# On the maximum atomic spin moment and density of states near the Fermi level of crystals of space group P3m1

The table below lists the maximum atomic spin moment and density of states near the Fermi level of 10 crystals of space group P3m1, as they were calculated with PBEsol in Quantum ESPRESSO. All structures used here had first been relaxed with PBE.

```
crystal   max. spin moment of an atom (μB)  DOS within 0.2 eV of the Fermi level (states/eV per atom)
NiCu                                   0.5                                                      1.035
YScTi2O6                               0.7                                                      0.449
NiPt                                   0.9                                                      1.618
NiPd                                   0.9                                                      1.709
CrWN2                                  1.5                                                      0.459
CoRu                                   1.6                                                      1.119
CoNiRu                                 1.7                                                      1.404
Co7Ir3                                 1.8                                                      1.113
HfTiCrN3                               1.9                                                      0.405
HfCr2CN2                               2.2                                                      0.546
```

Among the crystals of the table, HfCr2CN2 had the largest maximum atomic spin moment, at 2.2 μB, and NiCu the smallest, at 0.5 μB. The values of the density of states near the Fermi level were scattered without a clear pattern when set against the maximum atomic spin moment.